Calculated formation energy, elastic constant C11, elastic constant C33 and elastic constant C44 of crystals that contain oxygen

For 11 crystals that contain oxygen, the table gives the formation energy, elastic constant C11, elastic constant C33 and elastic constant C44 as calculated with PBEsol in the unnamed plane-wave code. The calculations do not establish that each crystal can be made, and a few of them exist only on paper.

| crystal | structure | formation energy (eV/atom) | C11 (GPa) | C33 (GPa) | C44 (GPa) |
|---|---|---|---|---|---|
| Mg3ZnO4 | R-3m | -2.42 | 320 | 333.2 | 86.9 |
| Ba6SiGeO2 | P4/mmm | -1.31 | 85 | 84.7 | 24.8 |
| RbBiO2 | R-3m | -1.29 | 139 | 116.5 | 33.1 |
| SrMnWO6 | P312 | -2.36 | 231 | 116.5 | 40.0 |
| Ba3SnO5 | I4/mcm | -2.38 | 106 | 121.0 | 44.5 |
| ScInCdO4 | R3m | -2.11 | 211 | 234.4 | 26.3 |
| Sr3LiAsO6 | R-3c | -2.44 | 213 | 195.2 | 47.1 |
| ZrTi5O6 | P-62m | -2.70 | 399 | 425.2 | 146.8 |
| ZnGeO3 | R-3 | -1.65 | 357 | 262.4 | 25.8 |
| ScZnInO4 | R3m | -2.23 | 249 | 225.4 | 52.2 |
| NaCoO2 | R-3m | -1.37 | 335 | 226.8 | 75.5 |

Most crystals that have a higher elastic constant C44 show a lower formation energy. Compare NaCoO2 with SrMnWO6: NaCoO2 has the higher elastic constant C44, 75.5 GPa against 40.0 GPa, while its formation energy of -1.37 eV/atom is higher than the -2.36 eV/atom of SrMnWO6.